The band gaps of crystals of space group Pmm2

We calculated the band gaps of 8 crystals of space group Pmm2 using PBE+rVV10L as implemented in VASP 6.6.1. The table below collects the values. The structures used here had first been relaxed with PBE. No calculation was needed for the mean atomic mass, which followed from each formula.

```
crystal,band gap (eV),mean atomic mass (u)
Fe2CoPt,0.0,91.43
Ge7Sn,0.0,78.39
SiGe7,0.0,67.06
Ba2HfTiO6,2.4,59.70
SrCaHf2O6,3.7,58.07
SrCaSn2O6,1.1,46.11
SrCaZr2O6,3.4,40.61
SrCaTi2O6,2.0,31.94
```

Where the band gap was larger, the mean atomic mass was usually lower. A counterexample came from SrCaHf2O6 and SrCaTi2O6: with 3.7 eV the band gap of SrCaHf2O6 was larger than the 2.0 eV of SrCaTi2O6, but its mean atomic mass of 58.07 u was higher than 31.94 u. The series SrCaTi2O6 2.0 eV, SrCaZr2O6 3.4 eV, SrCaHf2O6 3.7 eV replaced one element by the next one down its group, and the band gap rose with each step. The mean band gap was 2.5 eV for the 5 crystals that contain oxygen and 0.0 eV for the remainder.